Log entry, crystals of space group P6_3/mmc: minimum optical phonon frequency, maximum zone-centre phonon frequency without LO shift, density and volume per atom

We ran PBEsol calculations in the unnamed code on 15 crystals of space group P6_3/mmc and collected their minimum optical phonon frequency, maximum zone-centre phonon frequency without LO shift, density and volume per atom in the table below.

| crystal | min. optical phonon at Γ (cm⁻¹) | max. phonon at Γ, no LO shift (cm⁻¹) | density (g/cm³) | volume per atom (Å³) |
|---|---|---|---|---|
| AlCuO2 | 75.0 | 834.9 | 5.1 | 9.90 |
| Al3SiC2 | 43.5 | 670.1 | 3.1 | 11.73 |
| Ti2InC | 67.5 | 650.2 | 6.3 | 14.67 |
| Nb2AlN | 85.7 | 624.3 | 6.9 | 13.74 |
| Nb2SbC | 85.2 | 617.1 | 8.5 | 15.52 |
| BaPdO3 | -60.3 | 593.6 | 6.7 | 14.47 |
| MgO | 288.6 | 532.2 | 3.0 | 11.09 |
| Li2AuP | 28.7 | 438.4 | 6.7 | 14.98 |
| LiGaSb | 42.6 | 317.6 | 5.4 | 20.27 |
| YMgGe | 74.4 | 308.6 | 4.9 | 20.99 |
| BaO | 76.2 | 253.0 | 5.3 | 24.12 |
| Na3Sb | 44.6 | 198.5 | 2.7 | 28.88 |
| NaAuSe | 28.9 | 146.8 | 7.3 | 22.61 |
| RbBiTe2 | 22.6 | 137.1 | 6.0 | 37.73 |
| RbTlTe2 | 21.3 | 119.3 | 6.2 | 36.34 |

Of all the entries, Nb2SbC has the highest density, at 8.5 g/cm³, and Na3Sb has the lowest, at 2.7 g/cm³. Knowing the minimum optical phonon frequency of a crystal here does not tell you much about its density. Read the minus signs in the frequency column as imaginary frequencies. A structure that shows one is not stable in this form, however reasonable it looks otherwise.